**Computed values for films that contain nitrogen: surface energy and mean nearest-neighbour distance**

The table summarizes SevenNet-l3i5+D3(BJ) results from SevenNet 0.13.0 for the surface energy and mean nearest-neighbour distance of 8 films that contain nitrogen.

| crystal | crystal structure | film | surface energy (J/m²) | mean nearest-neighbour distance (Å) |
|---|---|---|---|---|
| Sr2NF(11-20) | R-3m | 7.6 Å | 1.067 | 2.433 |
| YSc2In2N5(100) | C2/m | 18.7 Å | 2.029 | 2.222 |
| ScGaIn2N4(11-20) | R-3m | 8.0 Å | 1.850 | 2.124 |
| Os2P2NCl(010) | Pc | 5.6 Å | 0.384 | 2.038 |
| ScAl3N4(010) | Cm | 4.8 Å | 2.205 | 1.860 |
| Ge3N4(0001) | P6_3/m | 4.6 Å | 2.329 | 1.804 |
| Si3N4(0001) | P6_3/m | 5.8 Å | 3.003 | 1.658 |
| WN2(11-20) | P-6m2 | 7.2 Å | 2.924 | 1.589 |

- In this set the surface energy and the mean nearest-neighbour distance pull in opposite directions: where the surface energy is higher, the mean nearest-neighbour distance is mostly smaller.
- Not every crystal follows this pattern. Compare YSc2In2N5(100) and Os2P2NCl(010), whose surface energy values are 2.029 J/m² and 0.384 J/m², respectively. Although the surface energy of YSc2In2N5(100) is higher, its mean nearest-neighbour distance (2.222 Å) is larger than that of Os2P2NCl(010) (2.038 Å).
- The highest surface energy in the table belongs to Si3N4(0001) (3.003 J/m²), and the lowest to Os2P2NCl(010) (0.384 J/m²).